The table lists mean nearest-neighbour distance and estimated Vickers hardness for 17 crystals that contain arsenic. All values were calculated with MACE-MPA-0 in MACE.

| crystal | structure | mean nearest-neighbour distance (Å) | estimated Vickers hardness (GPa) |
|---|---|---|---|
| In3SbAs2 | I-4m2 | 2.72 | 2.83 |
| Al2In6SbAs7 | Amm2 | 2.59 | 3.40 |
| In3As2P | I-4m2 | 2.64 | 3.49 |
| GaIn5As4P2 | Pm | 2.58 | 3.66 |
| Al3In2SbAs4 | Cm | 2.53 | 3.79 |
| Al2In3As5 | Imm2 | 2.54 | 3.83 |
| Ga2BSbAs2 | I-4m2 | 2.36 | 3.88 |
| Ga4Sb3As | P-43m | 2.59 | 3.97 |
| Al2In2SbAs2P | Pmm2 | 2.52 | 4.14 |
| Al4GaSb2As3 | I-4m2 | 2.54 | 4.40 |
| AlGa3InAs4N | Cm | 2.31 | 4.70 |
| AlGa5AsP5 | Cm | 2.33 | 5.06 |
| Al4Ga2SbAs4P | C222 | 2.46 | 5.27 |
| Al6As3PN2 | P31m | 2.13 | 5.31 |
| Al3As2P | Cmc2_1 | 2.41 | 5.41 |
| Al3AsPN | Cm | 2.12 | 5.48 |
| Al4GaAsP4 | Cm | 2.38 | 6.48 |

The largest mean nearest-neighbour distance belongs to In3SbAs2 (2.72 Å), and the smallest mean nearest-neighbour distance to Al3AsPN (2.12 Å). Estimated Vickers hardness and mean nearest-neighbour distance run in opposite directions, as a rule. A higher estimated Vickers hardness mostly comes with a smaller mean nearest-neighbour distance. Exceptions exist. Take Al3As2P: its estimated Vickers hardness, 5.41 GPa, is higher than that of AlGa3InAs4N, 4.70 GPa. Yet its mean nearest-neighbour distance, 2.41 Å, is larger than that of AlGa3InAs4N, 2.31 Å. Compare also Ga4Sb3As and Al3In2SbAs4. Ga4Sb3As has the higher estimated Vickers hardness: 3.97 GPa, while Al3In2SbAs4 has 3.79 GPa. Its mean nearest-neighbour distance is nevertheless larger: 2.59 Å, while Al3In2SbAs4 has 2.53 Å.